For 9 crystals of space group R-3m that contain selenium, the formation energy, minimum direct gap and volume per atom given here were calculated with LDA, using CP2K. The mean atomic mass is included for reference. It is derived from the composition, not calculated.

```
crystal     mean atomic mass (u)  formation energy (eV/atom)  minimum direct gap (eV)  volume per atom (Å³)
Pb2TeSe                   155.24                     −0.4363                    0.293                  29.5
MgPbSe2                    97.36                     −0.8310                    0.745                  23.7
Mg7Te6Se                   72.48                     −0.8471                    0.775                  25.0
Mg3ZnSe4                   56.77                     −0.9996                    0.996                  19.6
MgAl2Se2S2                 42.90                     −1.1455                    2.132                  21.8
Cs2CdSe2O6                 57.47                     −1.4017                    3.836                  17.8
Sc2Se3                     65.37                     −1.7348                    1.664                  22.6
La2Se3                    102.95                     −1.8479                    2.029                  31.3
Y2Se3                      82.95                     −1.8753                    2.012                  26.5
```

The mean atomic mass and the volume per atom tend to increase together: where the mean atomic mass is higher, the volume per atom is mostly larger too. One departure from this pattern concerns Cs2CdSe2O6 and MgAl2Se2S2. The mean atomic mass of Cs2CdSe2O6 is higher (57.47 u against 42.90 u), while its volume per atom is smaller (17.8 Å³ against 21.8 Å³).